### Films with (010) faces that contain strontium: surface energy and density of states near the Fermi level

Here are 7 films with (010) faces that contain strontium, each with its surface energy and density of states near the Fermi level. The numbers come from calculations with PBEsol, run in VASP 6.6.1.

```
crystal,crystal structure,film,surface energy (J/m²),DOS within 0.2 eV of the Fermi level (states/eV per atom)
SrPb(010),Cmcm,12.2 Å,0.360,0.41
BaSr(010),Cmmm,6.7 Å,0.380,1.39
BaSrCuO3(010),Imm2,4.0 Å,0.802,0.75
SrFeCuO3(010),Amm2,5.9 Å,0.842,0.42
SrAl2Ga2(010),Imm2,6.7 Å,0.884,0.53
SrLaPd4As4(010),C2/m,6.5 Å,1.071,0.51
SrHfRu4Si4(010),C2/m,4.1 Å,2.144,0.84
```

The density of states near the Fermi level is highest for BaSr(010) (1.39 states/eV per atom) and lowest for SrPb(010) (0.41 states/eV per atom). In this table, the density of states near the Fermi level and the surface energy show no clear relation.